## Table of mean nearest-neighbour distance, maximum zone-centre phonon frequency without LO shift and minimum optical phonon frequency for crystals of three elements

For 9 crystals of three elements, the mean nearest-neighbour distance, maximum zone-centre phonon frequency without LO shift and minimum optical phonon frequency were calculated with MACE-MPA-0 in MACE 0.3.16 and are given in the table.

| crystal | structure | mean nearest-neighbour distance (Å) | max. phonon at Γ, no LO shift (cm⁻¹) | min. optical phonon at Γ (cm⁻¹) |
|---|---|---|---|---|
| Ru2SiPb | P2_1 | 2.489 | 375.45 | 79.1 |
| Al2NiCu | P4mm | 2.476 | 327.90 | 135.0 |
| ZnSnS2 | Pm | 2.427 | 282.24 | 70.2 |
| HfNiSi4 | P2/c | 2.323 | 360.27 | −91.4 |
| Ti2NbN3 | P-3m1 | 2.125 | 551.25 | 134.9 |
| CuSnO3 | R32 | 2.050 | 581.52 | 90.4 |
| VCdO3 | Cmcm | 1.901 | 865.12 | 61.2 |
| HfGeO4 | P-6m2 | 1.792 | 935.35 | −114.9 |
| Si3TeO8 | C2 | 1.654 | 1138.29 | −43.5 |

A mean nearest-neighbour distance of 2.489 Å is calculated for Ru2SiPb, the largest value in the table. The smallest, 1.654 Å, belongs to Si3TeO8. The mean nearest-neighbour distance mostly decreases as the maximum zone-centre phonon frequency without LO shift increases. This does not hold for Ru2SiPb and ZnSnS2. The maximum zone-centre phonon frequency without LO shift of Ru2SiPb is higher, 375.45 cm⁻¹ against 282.24 cm⁻¹, while its mean nearest-neighbour distance is larger, 2.489 Å against 2.427 Å. Imaginary phonon frequencies are listed as negative values. Where one occurs, the structure is not stable in the form given.